This table holds calculated density and mean nearest-neighbour distance for 11 crystals of space group R3m that contain sulfur. The method was PET-OMat-S, run in UPET. The mean atomic mass is not a calculated result. It follows from the formula.

```
crystal	density (g/cm³)	mean nearest-neighbour distance (Å)	mean atomic mass (u)
Hg5Te2S3	7.286	2.6443	135.43
BiSbTe2S	6.796	2.9873	123.60
Sc2Ni2SnS	5.635	2.4815	59.68
Cu3AsSe3S	5.231	2.3362	66.82
Mg4Hg4Se3S5	5.098	2.5441	81.05
Cd5Te2S3	5.054	2.6258	91.34
Zn5Te2S3	4.729	2.4178	67.83
MgSnSeS	4.565	2.7654	63.51
ZnGaAsS	4.540	2.4057	60.52
NaCrSeS	3.947	2.5771	46.50
MgZn4SeS4	3.817	2.3816	49.30
```

Where the density is higher, the mean atomic mass is mostly higher too. Sc2Ni2SnS and Zn5Te2S3 break the tendency. With 5.635 g/cm³, the density of Sc2Ni2SnS is higher than the 4.729 g/cm³ of Zn5Te2S3. Its mean atomic mass, 59.68 u, is lower than the 67.83 u of Zn5Te2S3. The heavier atoms belong to Zn5Te2S3. So does the lower density. More room per atom explains this: 23.8 Å³ for Zn5Te2S3, 17.6 Å³ for Sc2Ni2SnS. Density equals mean atomic mass over volume per atom. In density, Hg5Te2S3 leads the table with 7.286 g/cm³. MgZn4SeS4 comes last with 3.817 g/cm³. Averaged over the 4 crystals that contain tellurium, the density is 5.966 g/cm³. Averaged over the others, it is 4.690 g/cm³.